Films with (001) faces: band gap, electron affinity and surface energy

For 10 films with (001) faces we compute the band gap, electron affinity and surface energy with PBEsol, using VASP, and collect the results in the table below.

```
crystal,crystal structure,film,band gap (eV),electron affinity (eV),surface energy (J/m²)
MgInBr3(001),Pnma,22.7 Å,1.7,3.8,0.1
CsReO4(001),I4_1/amd,7.3 Å,4.2,3.1,0.1
Li2HIO(001),Pnma,9.7 Å,3.8,2.0,0.2
CdCl2(001),Pnnm,7.8 Å,2.9,4.8,0.2
Na3SbS4(001),I-43m,10.7 Å,2.0,4.2,0.3
PbF2(001),P2_12_12_1,8.0 Å,4.5,2.0,0.3
Na2SO4(001),Fddd,6.2 Å,4.8,2.3,0.3
CaS(001),rock salt,11.3 Å,2.3,2.6,0.5
MgWO4(001),P2/c,9.9 Å,3.2,4.0,1.2
LuGaO3(001),C2/m,17.9 Å,1.7,4.7,1.7
```

Crystals with a larger band gap mostly have a smaller electron affinity. Compare CdCl2(001) with MgInBr3(001). The band gap of CdCl2(001) is larger (2.9 eV against 1.7 eV), while its electron affinity is larger (4.8 eV against 3.8 eV).